The calculations used r2SCAN+D3(BJ) in VASP 6.6.1 and cover 16 crystals that contain oxygen. For each, the table gives the volume per atom and effective hole mass.

| crystal | volume per atom (Å³) | hole mass (mₑ) |
|---|---|---|
| Ge3SnO8 (Cmmm) | 9.99 | 1.357 |
| Bi2BrClO2 (P4mm) | 19.74 | 1.320 |
| ZnSn5O6 (Pm) | 17.24 | 0.766 |
| Hg2MoO4 (P2_1/c) | 17.60 | 0.878 |
| Ag2TeO3 (Pma2) | 14.55 | 1.540 |
| NbAuSe2O7 (Cmcm) | 13.89 | 2.426 |
| Au2C2SN2O (Pm) | 17.43 | 0.915 |
| Hg3SO6 (P3_121) | 14.55 | 1.607 |
| BaPb3O4 (Pm) | 19.31 | 0.991 |
| H2O (P4_2nm) | 5.90 | 2.288 |
| MgSn3O4 (P4mm) | 17.30 | 0.911 |
| Hg2TeO4 (P2/c) | 18.74 | 0.743 |
| Bi4Te3O3 (R3m) | 24.19 | 0.253 |
| ZnSn7O8 (Pmm2) | 17.16 | 2.320 |
| RuO4 (P-43n) | 14.51 | 3.640 |
| MgSnO2 (Imma) | 16.25 | 0.488 |

In most cases, the crystals with the larger effective hole mass have the smaller volume per atom. Bi2BrClO2 and MgSnO2 run against this tendency. Bi2BrClO2 has the larger effective hole mass of the two (1.320 mₑ against 0.488 mₑ), yet its volume per atom is larger (19.74 Å³ against 16.25 Å³). Of all crystals listed, Bi4Te3O3 has the largest volume per atom (24.19 Å³), while H2O has the smallest volume per atom (5.90 Å³). H2O and ZnSn7O8 have nearly the same effective hole mass, 2.288 mₑ and 2.320 mₑ, but their volume per atom differs clearly, 5.90 Å³ against 17.16 Å³.